**Elastic constant C13, elastic constant C44, maximum zone-centre phonon frequency without LO shift and density of crystals of space group R3: calculated values**

This table collects elastic constant C13, elastic constant C44, maximum zone-centre phonon frequency without LO shift and density for 7 crystals of space group R3, all obtained from SevenNet-0+D3(BJ) calculations in SevenNet 0.13.0.

| crystal | C13 (GPa) | C44 (GPa) | max. phonon at Γ, no LO shift (cm⁻¹) | density (g/cm³) |
|---|---|---|---|---|
| Mg2GeSnO6 | 88.2 | 66.33 | 645.11 | 5.236 |
| ScGa2InO6 | 126.5 | 66.60 | 638.96 | 5.921 |
| Y2AlGaO6 | 81.2 | 78.37 | 711.76 | 5.715 |
| Sc2I3Br3 | 3.3 | 3.16 | 227.61 | 4.285 |
| AlIn6Sb7 | 34.2 | 10.51 | 281.46 | 5.436 |
| Zn2HgO3 | 88.4 | 20.97 | 518.23 | 7.564 |
| ScGa2BiO6 | 84.1 | 57.22 | 648.44 | 7.090 |

The elastic constant C44 ranges from 3.16 GPa for Sc2I3Br3 to 78.37 GPa for Y2AlGaO6. The elastic constant C44 and the maximum zone-centre phonon frequency without LO shift tend to rise together. Where the elastic constant C44 is higher, the maximum zone-centre phonon frequency without LO shift is mostly higher. One exception is ScGa2InO6 against ScGa2BiO6: ScGa2InO6 has the higher elastic constant C44 (66.60 GPa against 57.22 GPa), yet its maximum zone-centre phonon frequency without LO shift is lower (638.96 cm⁻¹ against 648.44 cm⁻¹). Averaged over the 3 crystals that contain gallium, the elastic constant C44 is 67.40 GPa. Over the remaining crystals it is 25.24 GPa.

The calculations do not address whether these crystals can all be made. Some have not been made.